## Crystals that contain tellurium: band gaps

Here are calculated values for 11 crystals that contain tellurium, covering band gaps, obtained with LDA using FLEUR MaX-R8.1. Before these calculations, all structures had been relaxed with PBE. The mean atomic mass is included for reference and follows from the formula, not from any calculation.

| crystal | structure | mean atomic mass (u) | band gap (eV) |
|---|---|---|---|
| MgTe | zinc blende | 76 | 2.10 |
| Fe4Te3S5 | R3 | 64 | 0.00 |
| MgCd2Te2Se | P3m1 | 97 | 0.26 |
| Mn3HgTe4 | P-3m1 | 109 | 0.00 |
| SnSb2Te2S2 | I-4m2 | 97 | 0.00 |
| Mg5HgTe4Se2 | P3m1 | 83 | 0.47 |
| AgInTe2 | P-4m2 | 119 | 0.00 |
| InTe | rock salt | 121 | 0.00 |
| MgZnTe2 | P-4m2 | 86 | 1.27 |
| TeO2 | P4_12_12 | 53 | 2.74 |
| Ca4TeCI2 | C2/m | 69 | 0.86 |

As a rough rule in this table, the mean atomic mass is lower for crystals whose band gap is larger, although not every pair follows it. This does not hold for MgZnTe2 and Fe4Te3S5: the band gap of MgZnTe2 is larger (1.27 eV compared with 0.00 eV), but its mean atomic mass is higher, 86 u against 64 u. Calculations like these do not tell us whether all of these crystals can actually be made, and some of them exist only on paper.